## Crystals that contain hafnium compared by volume per atom, minimum direct gap and effective hole mass

Using VASP at the PBEsol level, we computed the volume per atom, minimum direct gap and effective hole mass of 8 crystals that contain hafnium. The table collects these results.

```
crystal,structure,volume per atom (Å³),minimum direct gap (eV),hole mass (mₑ)
SrHf2PbSe6,Amm2,26.2,0.444,0.256
Hf4CoIr3Sb4,P-43m,19.9,1.207,0.352
Ba2ZrHfN4,P4mm,17.8,0.998,0.446
Hf2Pb3O7,I4/mmm,14.6,2.026,0.520
ScHf2AuO6,Pmm2,13.7,1.812,1.862
LiHf2InO6,R3,12.0,4.135,1.732
ZrHf2TiO8,P2/m,11.9,2.385,1.989
Zr2HfSiO8,Pmmm,11.5,1.650,2.444
```

In most cases, the crystal with the larger effective hole mass has the smaller volume per atom. A counterexample is found in ScHf2AuO6 and LiHf2InO6: 1.862 mₑ against 1.732 mₑ in effective hole mass, so ScHf2AuO6 has the larger effective hole mass, but 13.7 Å³ against 12.0 Å³ in volume per atom, so its volume per atom is larger. Averaged over the 5 crystals that contain oxygen, the volume per atom is 12.7 Å³. For the remaining crystals the average is 21.3 Å³.